Calculated bulk modulus and maximum zone-centre phonon frequency without LO shift of crystals of space group P6_3/mmc that contain aluminium

Using PBE in VASP 6.6.1, we calculate the bulk modulus and maximum zone-centre phonon frequency without LO shift for each of 9 crystals of space group P6_3/mmc that contain aluminium. The table shows the values.

| crystal | bulk modulus (GPa) | max. phonon at Γ, no LO shift (cm⁻¹) |
|---|---|---|
| AlInO3 | 183 | 738.13 |
| YAlO3 | 171 | 827.70 |
| AlAuS2 | 78 | 481.92 |
| AlInS3 | 78 | 428.32 |
| Al | 78 | 313.98 |
| LiAlC | 72 | 738.66 |
| AlAuSe2 | 60 | 372.14 |
| AlInSe3 | 59 | 338.61 |
| AlInTe3 | 42 | 291.34 |

- The bulk modulus is highest for AlInO3, at 183 GPa, and lowest for AlInTe3, at 42 GPa.
- Sorting the rows by maximum zone-centre phonon frequency without LO shift shows that the bulk modulus mostly grows along with it, so a higher maximum zone-centre phonon frequency without LO shift tends to mean a higher bulk modulus.
- LiAlC and AlAuS2 go against this tendency. The maximum zone-centre phonon frequency without LO shift of LiAlC is higher (738.66 cm⁻¹ against 481.92 cm⁻¹), yet its bulk modulus is lower (72 GPa against 78 GPa).
- The maximum zone-centre phonon frequency without LO shift of AlInO3 is 738.13 cm⁻¹ and that of LiAlC is 738.66 cm⁻¹, almost the same, yet the bulk modulus differs clearly, 183 GPa against 72 GPa.